Aluminium-doped crystals and their calculated distance to the site's neighbours and change in volume per atom

Calculated distance to the site's neighbours and change in volume per atom for 11 aluminium-doped crystals are given in the table. The calculations used optB88-vdW as implemented in CP2K.

```
crystal,crystal structure,defect,mean distance to neighbours (Å),change in volume (%)
Ga4SnO8,C2/m,"Al-doped, cell of 26 atoms",1.7909,-1.063
Si9GeC2,Cm,"Al-doped, cell of 24 atoms",1.9757,0.409
CaCdO2,P4/mmm,"Al-doped, +3.6% biaxial strain in the (001) plane, cell of 32 atoms",2.0460,-1.136
SnC,wurtzite,"Al-doped, cell of 36 atoms",2.0678,-1.477
NbSnS4,P-3m1,"Al-doped, cell of 24 atoms",2.4346,-3.759
TaWS4,P-6m2,"Al-doped, cell of 24 atoms",2.4526,1.339
Si3Pb,P-4m2,"Al-doped, cell of 32 atoms",2.4590,-1.878
GaIn5As4P2,Cm,"Al-doped, cell of 24 atoms",2.4676,-2.172
TiMoSe4,P-6m2,"Al-doped, cell of 24 atoms",2.6014,1.706
TiPt2SnSe8,P3m1,"Al-doped, cell of 48 atoms",2.6024,-2.242
CdPbTeS,R3m,"Al-doped, cell of 28 atoms",2.9216,1.034
```

Al-doped NbSnS4 shows the smallest change in volume per atom (-3.759 %), and Al-doped TiMoSe4 the largest (1.706 %). Within this table, knowing the change in volume per atom of a crystal tells one little about its distance to the site's neighbours. Averaged over the 4 crystals that contain tin, the change in volume per atom is -2.135 %. For the rest of the table the mean is -0.100 %.